Calculated density of states near the Fermi level and work function of sheets that contain tellurium

We consider 7 sheets that contain tellurium. Their density of states near the Fermi level and work function, given in the table, are results of r2SCAN calculations carried out in VASP. It should be mentioned that the crystal structures had been relaxed with r2SCAN+D3(BJ) before these values were calculated.

\begin{tabular}{lrrr}
\hline
crystal & form & DOS within 0.2 eV of the Fermi level (states/eV per atom) & work function (eV) \\
\hline
In2Te3 & 2 layers & 0.31 & 5.50 \\
SnTeS & 2 layers & 0.25 & 5.02 \\
ZrHfTe2Se2 & single layer & 0.11 & 5.00 \\
TiTe2 & 3 layers & 0.40 & 4.97 \\
HfTe2 & single layer & 0.19 & 4.77 \\
PtTe & single layer & 0.51 & 4.72 \\
WTe2 & 2 layers & 0.15 & 4.62 \\
\hline
\end{tabular}

No consistent connection between the work function and the density of states near the Fermi level can be discerned in these data. The density of states near the Fermi level is highest for PtTe, which reaches 0.51 states/eV per atom, and lowest for ZrHfTe2Se2, which has 0.11 states/eV per atom.